**The bulk moduli of crystals of space group Cmcm**

Calculations with LDA in the unnamed code yield the bulk moduli of the 10 crystals of space group Cmcm in the table. The mean atomic mass is not a result of the calculations but follows from the formula.

```
crystal  bulk modulus (GPa)  mean atomic mass (u)
YGa                      78                    79
SnSe                     46                    99
ScGe                    106                    59
GeS                      48                    52
HfPt                    199                   187
PbS                      46                   120
TlBr                     27                   142
ZrAl                    118                    59
LaPt                    102                   167
Ga                       58                    70
```

In the table, the highest bulk modulus belongs to HfPt (199 GPa) and the lowest bulk modulus to TlBr (27 GPa). No evident pattern links the mean atomic mass to the bulk modulus among these crystals.